# Crystals of three elements and their transverse speed of sound, minimum optical phonon frequency and elastic constant C13

Let's start with the table. It has 16 crystals of three elements, and the transverse speed of sound, minimum optical phonon frequency and elastic constant C13 for each come from calculations with rigid-ion Morse in LAMMPS 22 Jul 2025.

| crystal | structure | transverse speed of sound (km/s) | min. optical phonon at Γ (cm⁻¹) | C13 (GPa) |
|---|---|---|---|---|
| Ba4CaO5 | I4/m | 2.383 | -83 | 20.7 |
| MnZn5O6 | P3m1 | 2.480 | 49 | 111.3 |
| Zn5CoO6 | P3m1 | 2.575 | 56 | 117.3 |
| Sr4ZrO6 | R-3c | 2.576 | 55 | 43.7 |
| MgZn4O5 | R3m | 2.646 | 55 | 100.4 |
| MgZn4O5 | I-4m2 | 2.647 | 93 | 135.4 |
| SnSiO4 | I-4m2 | 2.726 | 43 | 157.2 |
| CaZn2O3 | I4/mmm | 2.970 | -100 | 80.9 |
| Mg3Al2O6 | R3m | 3.111 | 66 | 113.7 |
| Sr2SiO4 | I4/mmm | 3.267 | 130 | 116.3 |
| Ca2ZnO3 | P-3m1 | 3.502 | 80 | 93.0 |
| ZnSiO3 | R32 | 3.747 | 146 | 110.3 |
| Co2Ni3O5 | R-3m | 4.003 | 99 | 103.6 |
| MgTiO3 | R-3 | 4.571 | 215 | 81.6 |
| Mg3ZnO4 | R-3m | 4.818 | 132 | 100.5 |
| ZrGeO4 | P-42_1m | 4.958 | 186 | 158.3 |

- So transverse speed of sound and minimum optical phonon frequency tend to rise together, and a higher transverse speed of sound generally means a higher minimum optical phonon frequency.
- Against the trend, CaZn2O3 has a higher transverse speed of sound than Zn5CoO6, 2.970 km/s against 2.575 km/s, and a minimum optical phonon frequency that is lower, -100 cm⁻¹ against 56 cm⁻¹.
- For minimum optical phonon frequency, the two ends are MgTiO3 at 215 cm⁻¹ and CaZn2O3 at -100 cm⁻¹.
- The 3 crystals that contain calcium have a mean minimum optical phonon frequency of -34 cm⁻¹, and the rest have one of 102 cm⁻¹.

One thing to keep in mind when reading the table: the negative phonon frequencies are really imaginary frequencies, and they mean the structure is not stable as it stands.